# Data set: volume per atom and density of crystals of three elements

For 16 crystals of three elements, we report the volume per atom and density as obtained from calculations with SevenNet-l3i5, run in SevenNet 0.13.0. The column with the mean atomic mass is taken from the formula of each crystal rather than from the calculations.

```
crystal            volume per atom (Å³)  density (g/cm³)  mean atomic mass (u)
NaLi2F3 (P-3m1)                    9.92             2.62                    16
AlPO4 (P3_221)                    13.78             2.45                    20
NaNiO2 (C2/m)                     10.25             4.61                    28
YAlF6 (P4/mmm)                    16.59             2.88                    29
Zr3SiO8 (P4/mmm)                  10.51             5.66                    36
Cr4BC (I422)                       9.21             6.94                    38
InAlN2 (Cm)                       13.15             5.36                    42
Al4CuRu (R-3m)                    16.89             4.47                    45
Ti3Co8Mo (P-4m2)                  12.24             8.04                    59
In3BrO4 (P4/mmm)                  16.38             6.19                    61
GaInP2 (P-4m2)                    23.54             4.35                    62
Mn2RuGe (F-43m)                   12.87             9.15                    71
HfTa2Si6 (C222)                   15.11             8.65                    79
ZnIn2Se4 (spinel)                 25.83             5.61                    87
BaPd2As2 (I4/mmm)                 21.94             7.57                   100
LuInAu2 (Heusler)                 20.77            13.67                   171
```

As a rule, though not without exceptions, the crystals whose volume per atom is larger are also those whose mean atomic mass is higher. An example that runs the other way is YAlF6, whose volume per atom of 16.59 Å³ is larger than the 12.24 Å³ of Ti3Co8Mo, while its mean atomic mass, 29 u, is lower than the 59 u found for Ti3Co8Mo.